For 13 zirconium vacancies, the density of states near the Fermi level, outward shift of the neighbours and defect formation energy were calculated with PBEsol, using VASP, and are listed below.

```
crystal    crystal structure                                                                  defect  DOS within 0.4 eV of the Fermi level (states/eV per atom)  mean outward shift of neighbours (Å)  defect formation energy (eV)
Zr5Al2C3                R-3m                              Zr vacancy (site 1 of 3), cell of 29 atoms                                                       0.43                                  0.15                           8.1
ZrTa4C5                 R-3m                                            Zr vacancy, cell of 39 atoms                                                       0.29                                  0.05                           6.4
ZrTa2C3                P-3m1                                            Zr vacancy, cell of 23 atoms                                                       0.26                                  0.05                           6.4
ZrN                NiAs type  Zr vacancy, +1.5% biaxial strain in the (0001) plane, cell of 35 atoms                                                       0.27                                  0.12                           4.8
Zr2CO                 P4/mmm                      Zr vacancy (next to 4 C and 2 O), cell of 31 atoms                                                       0.33                                  0.05                           4.5
ZrTiN2                 P-6m2                                            Zr vacancy, cell of 35 atoms                                                       0.31                                  0.07                           4.1
Zr4Co7Ge6              Im-3m                                            Zr vacancy, cell of 33 atoms                                                       0.58                                 -0.07                           3.7
Zr2HfTiN4               Pmm2                              Zr vacancy (site 2 of 2), cell of 31 atoms                                                       0.35                                  0.02                           3.6
Zr2Ti3N5                C2/m                                            Zr vacancy, cell of 29 atoms                                                       0.32                                  0.04                           3.2
Zr2Hf3N5                R-3m                                            Zr vacancy, cell of 29 atoms                                                       0.26                                  0.05                           3.0
Zr2Al               P6_3/mmc                             Zr vacancy (11-fold site), cell of 35 atoms                                                       0.97                                 -0.08                           2.7
Zr3Hf                  P-6m2                            Zr vacancy (next to 12 Zr), cell of 35 atoms                                                       1.05                                 -0.02                           2.1
ScZrCu2               P4/mmm                                            Zr vacancy, cell of 31 atoms                                                       0.97                                 -0.01                           2.0
```

The defect formation energy and the outward shift of the neighbours tend to rise together: where the defect formation energy is higher, the outward shift of the neighbours is mostly larger as well. The Zr vacancy in Zr4Co7Ge6 and the Zr vacancy in Zr2Hf3N5 depart from this tendency. The defect formation energy of the Zr vacancy in Zr4Co7Ge6 is higher (3.7 eV against 3.0 eV), but its outward shift of the neighbours is smaller (-0.07 Å against 0.05 Å). The Zr vacancy in ZrTa4C5 and the Zr vacancy in ZrTiN2 form another exception. Of the two, the Zr vacancy in ZrTa4C5 has the higher defect formation energy, 6.4 eV against 4.1 eV, but its outward shift of the neighbours of 0.05 Å is smaller than the 0.07 Å of the Zr vacancy in ZrTiN2. Each defect is neutral, and its energy assumes that atoms are exchanged with the pure elements.